The table below lists the density and mean nearest-neighbour distance of 9 crystals that contain palladium, which we calculate with BEEF-vdW in VASP. The column for mean atomic mass comes from the formula alone and not from the calculations.

```
crystal,structure,density (g/cm³),mean atomic mass (u),mean nearest-neighbour distance (Å)
Ti4PdPt3Ge4,P-43m,9.01,97.80,2.59
CuPd2Ge,Heusler,9.88,87.25,2.67
Ti3Pd,Pm-3n,6.36,62.51,2.61
Ta3Pd2,I4/mmm,14.62,151.14,2.77
InCuPd2,Heusler,10.02,97.80,2.76
Ni3PdB2,Pm,8.05,50.69,2.07
Pd2B,Pnnm,9.43,74.55,2.13
V3Pd2,I4/mmm,8.46,73.13,2.59
NiPd7B4,Cm,9.19,70.57,2.09
```

Ta3Pd2 has the largest mean nearest-neighbour distance in the table, 2.77 Å, and Ni3PdB2 has the smallest, 2.07 Å. Crystals with a larger mean nearest-neighbour distance tend to have a higher mean atomic mass as well, though the relation is not strict.

An exception is Ti3Pd: its mean nearest-neighbour distance of 2.61 Å is larger than that of Pd2B (2.13 Å), while its mean atomic mass of 62.51 u is lower than that of Pd2B (74.55 u). Although Ta3Pd2 and InCuPd2 share almost the same mean nearest-neighbour distance (2.77 Å and 2.76 Å), their mean atomic mass is clearly different, 151.14 u and 97.80 u.